The data cover 12 crystals that contain gallium. For each one the table gives the volume per atom, formation energy and c-axis Drude plasma energy. We calculated them with PBE, using VASP.

| crystal | volume per atom (Å³) | formation energy (eV/atom) | c-axis Drude plasma energy (eV) |
|---|---|---|---|
| YGa2 (P6/mmm) | 21.154 | −0.663 | 4.2 |
| Ga3Ag2 (P-3m1) | 19.623 | 0.052 | 8.2 |
| Ga2Ag (R-3m) | 18.275 | 0.016 | 8.0 |
| BaGa2B2 (I4/mmm) | 17.547 | 0.276 | 3.4 |
| Ga2AsN (R3m) | 17.433 | −0.055 | 1.5 |
| Ga3Pt2 (P-3m1) | 17.018 | −0.589 | 3.8 |
| Ti2Ga (P6_3/mmc) | 16.177 | −0.400 | 4.7 |
| TiGa3 (I4/mmm) | 15.932 | −0.371 | 4.2 |
| GaMo2 (P6_3/mmc) | 15.441 | 0.109 | 3.8 |
| LuGa2Ni2C (I4/mmm) | 14.966 | −0.199 | 4.4 |
| GaCu (P3m1) | 14.649 | 0.034 | 7.4 |
| Ga2Cu2Pt (R3m) | 14.575 | −0.120 | 5.0 |

The c-axis Drude plasma energy does not follow the volume per atom in any clear way in these data. Ga3Ag2 has the highest c-axis Drude plasma energy in the table, 8.2 eV. Ga2AsN has the lowest c-axis Drude plasma energy, 1.5 eV.

PBE usually gives volumes slightly larger than measured ones. So its densities are slightly too low.